## Calculated density and elastic constant C44 of crystals of space group P-3m1

For 11 crystals of space group P-3m1, the density and elastic constant C44 given below were calculated with PET-MAD-S 1.6 using UPET 0.3.1.

```
crystal,density (g/cm³),C44 (GPa)
Mg3Pd2,5.1,30.4
CsTlI2,4.9,10.1
Mg3P2,2.3,35.1
BaSrMg4As4,4.0,39.8
In2CuAu,9.9,29.5
Lu2ScGa9,8.0,53.1
HfNbAlC,8.4,129.3
BaSrMg4Sb4,4.3,28.5
Mg6Te5Se,4.7,34.1
TiAlWC,8.3,134.8
CaCd2As2,5.7,25.8
```

Among these crystals the density is highest for In2CuAu (9.9 g/cm³) and lowest for Mg3P2 (2.3 g/cm³). Here density gives no clear indication of elastic constant C44. Averaged over the 5 crystals that contain magnesium, the density is 4.1 g/cm³, compared with 7.5 g/cm³ for the rest.